Here we summarize CHGNet 0.3.0 calculations in the chgnet package of the longitudinal speed of sound and elastic constant C13 for 6 crystals that contain potassium.

| crystal | structure | longitudinal speed of sound (km/s) | C13 (GPa) |
|---|---|---|---|
| K2SnF6 | P-3m1 | 2.8 | 12 |
| K2La2V3O10 | I4/mmm | 4.7 | 50 |
| CsK2ScV2O8 | P-3m1 | 4.7 | 25 |
| KSbO3 | R-3 | 5.0 | 43 |
| KLaSn2O6 | P4/mmm | 6.1 | 92 |
| KZr2BiO6 | P4/mmm | 6.1 | 102 |

There is a tendency for the longitudinal speed of sound and the elastic constant C13 to rise together, so a higher longitudinal speed of sound usually comes with a higher elastic constant C13. The trend does not hold for KSbO3 and K2La2V3O10. With 5.0 km/s against 4.7 km/s, KSbO3 has the higher longitudinal speed of sound, and still its elastic constant C13, at 43 GPa, is lower than that of K2La2V3O10, at 50 GPa. In this table, KZr2BiO6 has the highest elastic constant C13, at 102 GPa, and K2SnF6 the lowest, at 12 GPa.